Work function and density of states near the Fermi level, computed for films with (0001) faces

Listed are 17 films with (0001) faces. For each, work function and density of states near the Fermi level were calculated with PBE, using SIESTA 5.4.2. All structures had been relaxed beforehand using PBEsol.

| crystal | crystal structure | film | work function (eV) | DOS within 0.2 eV of the Fermi level (states/eV per atom) |
|---|---|---|---|---|
| Mo2As2O(0001) | R-3m | 6.3 Å | 4.503 | 0.997 |
| VAlO3(0001) | R-3 | 4.5 Å | 3.071 | 0.898 |
| Co3W(0001) | P6_3/mmc | 4.0 Å | 4.689 | 1.109 |
| TaGe2(0001) | P6_222 | 6.7 Å | 4.171 | 0.933 |
| Ti2O3(0001) | R-3c | 7.0 Å | 2.499 | 1.233 |
| Y(0001) | – | 11 Å, Y at the surface | 2.537 | 2.222 |
| TaCo3(0001) | R-3m | 10.3 Å | 4.804 | 1.507 |
| Lu(0001) | hcp | 8.0 Å | 2.731 | 1.747 |
| Co3Si(0001) | P6_3/mmc | 7.8 Å | 4.769 | 1.606 |
| YAl3(0001) | P6_3/mmc | 9.1 Å | 3.549 | 0.675 |
| Zr3CN(0001) | R-3 | 21.1 Å | 4.144 | 0.688 |
| Ni3Sn(0001) | P6_3/mmc | 4.2 Å | 4.491 | 1.392 |
| Ti(0001) | P6/mmm | 15.8 Å | 2.943 | 1.127 |
| MnFe2(0001) | P-3m1 | 4.8 Å | 3.903 | 0.976 |
| Ta5Co9Ag6(0001) | – | 10 Å, Ag at the surface | 4.939 | 0.651 |
| NbSi2(0001) | P6_222 | 10.9 Å | 3.862 | 0.751 |
| Fe2O3(0001) | R-3c | 6.6 Å | 3.876 | 0.779 |

No clear dependence of work function on density of states near the Fermi level is apparent in these data. Co3W(0001) and Ti(0001) have nearly the same density of states near the Fermi level (1.109 states/eV per atom and 1.127 states/eV per atom) but clearly different work function (4.689 eV and 2.943 eV). The largest value of density of states near the Fermi level belongs to Y(0001) (2.222 states/eV per atom), the smallest to Ta5Co9Ag6(0001) (0.651 states/eV per atom).